Here we list 12 crystals that contain rubidium together with their electronic permittivity, maximum zone-centre phonon frequency without LO shift and volume per atom. The values are results of PBE calculations that we run in VASP 6.6.1.

| crystal | structure | electronic relative permittivity | max. phonon at Γ, no LO shift (cm⁻¹) | volume per atom (Å³) |
|---|---|---|---|---|
| CsRbICl | P4mm | 2.5 | 89 | 50.6 |
| Rb2Se | antifluorite | 3.3 | 93 | 44.6 |
| Rb2BrCl | P4/mmm | 2.7 | 121 | 34.5 |
| Cs2Rb2BrCl3 | P4mm | 2.7 | 129 | 35.9 |
| Rb2TeI6 | Fm-3m | 5.0 | 155 | 47.1 |
| RbF | zinc blende | 1.8 | 171 | 31.1 |
| CsRbTiCl6 | F-43m | 3.0 | 313 | 31.3 |
| RbH | rock salt | 2.8 | 396 | 27.7 |
| RbMgScN2 | P-4m2 | 4.8 | 486 | 20.5 |
| RbKGeF6 | P3m1 | 2.0 | 560 | 16.3 |
| Rb2HfF6 | P-3m1 | 2.1 | 570 | 18.4 |
| RbNaTiF6 | F-43m | 2.1 | 578 | 17.1 |

The table places CsRbICl at one end of the volume per atom range, with 50.6 Å³, and RbKGeF6 at the other, with 16.3 Å³. Crystals with a larger volume per atom mostly have a lower maximum zone-centre phonon frequency without LO shift. Compare Rb2TeI6 with Rb2BrCl: Rb2TeI6 has the larger volume per atom, 47.1 Å³ against 34.5 Å³, while its maximum zone-centre phonon frequency without LO shift of 155 cm⁻¹ is higher than the 121 cm⁻¹ of Rb2BrCl.